## Table of substitution energy, distance to the site's neighbours and change in volume per atom for cadmium-doped crystals

For 8 cadmium-doped crystals, substitution energy, distance to the site's neighbours and change in volume per atom were calculated with PET-MAD-S 1.6 using UPET. The results are given below.

```
crystal,crystal structure,defect,substitution energy (eV),mean distance to neighbours (Å),change in volume (%)
Li,hcp,"Cd-doped, cell of 48 atoms",-0.77,2.99,-1.7
Zn4HgTe5,I-4,"Cd-doped, cell of 40 atoms",-0.72,2.82,0.0
LaTl3,Cu3Au type,"Cd-doped, cell of 32 atoms",0.14,3.39,-0.5
Ga2In2AsP3,R3m,"Cd-doped, cell of 32 atoms",0.71,2.50,-0.2
Ga3AsP2,Cmc2_1,"Cd-doped, cell of 24 atoms",1.21,2.51,1.9
TiAl6Pt2,I4/mmm,"Cd-doped, cell of 36 atoms",1.57,2.66,1.0
AlCo,CsCl type,"Cd-doped, cell of 32 atoms",2.78,2.53,2.2
Al5GaPN5,P3m1,"Cd-doped, cell of 36 atoms",4.03,2.21,2.8
```

The largest change in volume per atom in the table belongs to Cd-doped Al5GaPN5 (2.8 %), the smallest to Cd-doped Li (−1.7 %). On the whole, substitution energy follows change in volume per atom. Entries with a larger change in volume per atom mostly show a higher substitution energy. Compare Cd-doped Zn4HgTe5 (change in volume per atom 0.0 %, substitution energy −0.72 eV) with Cd-doped LaTl3 (change in volume per atom −0.5 %, substitution energy 0.14 eV). Here the crystal with the larger change in volume per atom has the lower substitution energy. Mean change in volume per atom: 2.0 % for the 3 crystals that contain aluminium, −0.1 % for the remaining crystals. The defects are neutral. Their energies refer to atoms exchanged with the pure elements.